This entry covers 18 crystals of space group R3m. Their Fermi velocities were calculated with r2SCAN, using VASP. PBEsol was used for the preceding structure relaxation. Mean atomic masses are taken from the formulas.

| crystal | mean Fermi velocity (×10⁵ m/s) | mean atomic mass (u) |
|---|---|---|
| InBSbAs | 10.05 | 80.58 |
| AuSbTe2 | 9.16 | 143.48 |
| HfTaCN | 8.05 | 96.36 |
| AuBiTeSe | 7.59 | 153.13 |
| HfNbCN | 6.94 | 74.35 |
| InAuP2 | 6.46 | 93.43 |
| NiSnSb2 | 5.89 | 105.23 |
| HfWSnC | 5.04 | 123.26 |
| SiGeSn2 | 4.88 | 84.53 |
| CdPbSbP | 4.52 | 118.09 |
| AuSbS2 | 4.35 | 95.71 |
| HfVCN | 4.19 | 63.86 |
| TaVSiC | 3.60 | 68.00 |
| NbSiC2 | 3.52 | 36.25 |
| Co2NiAg | 3.49 | 71.11 |
| MnNi2Pd | 3.23 | 69.69 |
| TiNbAsC | 3.22 | 56.93 |
| NiAgPBr | 2.62 | 69.36 |

The highest Fermi velocity here is 10.05 ×10⁵ m/s, for InBSbAs. The lowest is 2.62 ×10⁵ m/s, for NiAgPBr. Crystals with a higher Fermi velocity mostly have a higher mean atomic mass as well. The tendency has exceptions. Compare InBSbAs with HfWSnC. The Fermi velocity of InBSbAs is higher, at 10.05 ×10⁵ m/s versus 5.04 ×10⁵ m/s. Its mean atomic mass, at 80.58 u versus 123.26 u, is lower all the same. HfVCN 4.19 ×10⁵ m/s, HfNbCN 6.94 ×10⁵ m/s, HfTaCN 8.05 ×10⁵ m/s: one element is replaced by the one below it in the same group. The Fermi velocity goes up every time.